Results for crystals that contain gallium: minimum direct gaps

Here we summarize BLYP calculations in VASP of the minimum direct gaps for 9 crystals that contain gallium. The structures used here come from an earlier relaxation with PBEsol. Note that the mean atomic mass comes from the formula alone, not from the calculations.

| crystal | structure | minimum direct gap (eV) | mean atomic mass (u) |
|---|---|---|---|
| SrTiGaIr | F-43m | 0.776 | 99.4 |
| Al2GaIn2P5 | R3m | 1.074 | 50.8 |
| MgTiGaIr | F-43m | 1.135 | 83.5 |
| AlGa2AsP2 | P3m1 | 1.324 | 50.5 |
| K2GaTlBr6 | Fm-3m | 1.937 | 83.2 |
| NaLiGa2Se4 | C222_1 | 1.940 | 60.7 |
| LiGaS2 | Pna2_1 | 3.002 | 35.2 |
| Ga2O3 | R-3c | 3.092 | 37.5 |
| AlGa3O6 | R3 | 3.650 | 33.2 |

On the whole, a higher mean atomic mass goes with a smaller minimum direct gap, but not in every case. Compare K2GaTlBr6 and Al2GaIn2P5. The mean atomic mass is higher for K2GaTlBr6 (83.2 u against 50.8 u), but the minimum direct gap of K2GaTlBr6 is larger (1.937 eV against 1.074 eV), contrary to the trend. In this table, AlGa3O6 has the largest minimum direct gap, at 3.650 eV, and SrTiGaIr the smallest, at 0.776 eV.